For 10 crystals of space group I-42m I have computed the lattice parameter c and elastic constant C11 with HSE06, using VASP 6.6.1. The results are collected in the table below.

| crystal | c (Å) | C11 (GPa) |
|---|---|---|
| Al4CN2O | 8.95 | 257.7 |
| Al4CSN2 | 9.17 | 249.2 |
| Al4SeCN2 | 9.19 | 244.8 |
| Ga2CdSiAs4 | 11.20 | 111.2 |
| Mg2AlAgSe4 | 11.36 | 69.6 |
| In2CdSiAs4 | 11.58 | 91.2 |
| AlCd2AgSe4 | 11.61 | 69.0 |
| Mg2InAgSe4 | 11.80 | 62.3 |
| Ca2InAgSe4 | 12.38 | 43.6 |
| AlAgHg2Te4 | 12.62 | 56.9 |

On the whole, crystals with a larger lattice parameter c have a lower elastic constant C11, although there are exceptions. Consider In2CdSiAs4 and Mg2AlAgSe4. The lattice parameter c is 11.58 Å for In2CdSiAs4 and 11.36 Å for Mg2AlAgSe4, so In2CdSiAs4 has the larger lattice parameter c. Its elastic constant C11, however, is higher: 91.2 GPa, as against 69.6 GPa.